# Crystals of space group Amm2 compared by maximum zone-centre phonon frequency without LO shift and shear modulus

The following table gives calculated values of maximum zone-centre phonon frequency without LO shift and shear modulus for 15 crystals of space group Amm2. All values were obtained with SevenNet-l3i5 in SevenNet 0.13.0.

| crystal | max. phonon at Γ, no LO shift (cm⁻¹) | shear modulus (GPa) |
|---|---|---|
| MgZn2CdSe4 | 276.73 | 12 |
| GdY5 | 109.39 | 14 |
| MgZn2CdS4 | 344.28 | 16 |
| Zr2HfAl3Ni3 | 334.87 | 23 |
| TiAl4Cu | 330.94 | 24 |
| MgZn2CdO4 | 551.40 | 27 |
| Al4As3P | 390.08 | 33 |
| Ti2NiPd3Ge3 | 255.06 | 35 |
| ZrHf2NbO8 | 661.34 | 44 |
| TaNbSi4 | 396.96 | 51 |
| K2TaBiO6 | 714.43 | 67 |
| MgTiGeO5 | 763.45 | 67 |
| CoNi2B3 | 772.79 | 82 |
| FeCoB2 | 647.17 | 95 |
| TaAlPb2O6 | 702.58 | 95 |

In the series MgZn2CdO4 27 GPa, MgZn2CdS4 16 GPa, MgZn2CdSe4 12 GPa, a single element is replaced by the next one down its group, and the shear modulus falls at each step. The table shows a broad tendency for the maximum zone-centre phonon frequency without LO shift to follow the shear modulus: where the shear modulus is higher, the maximum zone-centre phonon frequency without LO shift is usually higher too. Ti2NiPd3Ge3 departs from this tendency. Its shear modulus is higher than that of MgZn2CdS4 (35 GPa against 16 GPa), yet its maximum zone-centre phonon frequency without LO shift is lower (255.06 cm⁻¹ against 344.28 cm⁻¹). Another such case is that of FeCoB2 and K2TaBiO6. The shear modulus of FeCoB2, 95 GPa, is higher than that of K2TaBiO6, 67 GPa, whereas the maximum zone-centre phonon frequency without LO shift of FeCoB2 (647.17 cm⁻¹) is lower than that of K2TaBiO6 (714.43 cm⁻¹). Separating out the 3 crystals that contain cadmium gives a mean shear modulus of 18 GPa for this group and 52 GPa for the others.

It should be borne in mind that such calculations cannot show whether every one of these crystals can be synthesised. Some are known only on paper.